# Table of crystals that contain iron with their computed maximum atomic spin moment and degree of spin polarisation near the Fermi level

What you see in the table are the maximum atomic spin moment and degree of spin polarisation near the Fermi level of 10 crystals that contain iron, calculated with WC using FLEUR MaX-R8.1. Before any of this, the structures had already been relaxed with r2SCAN. Unlike the other columns, the mean atomic mass is fixed by the formula alone.

| crystal | structure | max. spin moment of an atom (μB) | degree of spin polarisation (%) | mean atomic mass (u) |
|---|---|---|---|---|
| GaFe2Pt | F-43m | 2.811 | 12.02 | 94.1 |
| AlInFe4B4 | Cmmm | 1.351 | 15.17 | 40.8 |
| Fe3Ge | P6_3/mmc | 2.204 | 24.33 | 60.0 |
| Fe2PtSi | F-43m | 2.747 | 41.62 | 83.7 |
| FeB | Cmcm | 1.546 | 45.21 | 33.3 |
| Fe2NiPt5 | I4/mmm | 3.199 | 50.26 | 143.2 |
| Fe3Pt | Cu3Au type | 2.750 | 55.96 | 90.7 |
| Fe3Co2Pd | P-3m1 | 2.826 | 74.00 | 65.3 |
| Fe3Co2Ni | P-3m1 | 2.748 | 75.18 | 57.3 |
| FePd | CsCl type | 3.075 | 84.46 | 81.1 |

The maximum atomic spin moment is largest for Fe2NiPt5 (3.199 μB) and smallest for AlInFe4B4 (1.351 μB). If you sort by mean atomic mass, the maximum atomic spin moment tends to climb along with it. It is a tendency, not a strict rule. One pair that breaks the pattern is GaFe2Pt and FePd. The mean atomic mass of GaFe2Pt is 94.1 u and that of FePd is 81.1 u, yet the maximum atomic spin moment of GaFe2Pt, 2.811 μB, is smaller than the 3.075 μB of FePd. If we split the table, the 4 crystals that contain platinum average 2.877 μB in maximum atomic spin moment, and the others average 2.292 μB.